We collect here the electron affinity, minimum direct gap and ionisation energy of 10 films with (001) faces that contain silicon. Each value was computed with PBEsol using GPAW.

| crystal | crystal structure | film | electron affinity (eV) | minimum direct gap (eV) | ionisation energy (eV) |
|---|---|---|---|---|---|
| CsSi(001) | Cmcm | 7.8 Å | 2.07 | 0.27 | 2.342 |
| NaSi2(001) | P4_132 | 6.4 Å | 3.95 | 0.20 | 4.145 |
| Si3Ge(001) | P2/m | 20.1 Å, H-capped | 3.87 | 0.44 | 4.305 |
| Si2Ge(001) | C2/m | 10.0 Å, H-capped | 3.72 | 1.33 | 4.872 |
| Si(001) | C2/m | 4.7 Å, H-capped | 3.48 | 1.94 | 5.220 |
| SiGe2Cl(001) | – | 10 Å, H-capped, Cl at the surface | 5.13 | 0.67 | 5.807 |
| Al4SiO8(001) | C2/m | 22.1 Å | 3.98 | 2.63 | 6.609 |
| Hf3Si2O10(001) | – | 8 Å, Si at the surface | 3.90 | 3.42 | 7.285 |
| Si2GeN4(001) | P2_1/m | 13.6 Å | 4.14 | 3.22 | 7.290 |
| SiO2(001) | P4_12_12 | 21.1 Å | 4.21 | 3.91 | 8.089 |

Where the ionisation energy is higher, the minimum direct gap is usually larger as well. The trend does not hold for NaSi2(001) relative to CsSi(001). The ionisation energy is higher for NaSi2(001) (4.145 eV) than for CsSi(001) (2.342 eV). The minimum direct gap of NaSi2(001) (0.20 eV) is nonetheless smaller than that of CsSi(001) (0.27 eV).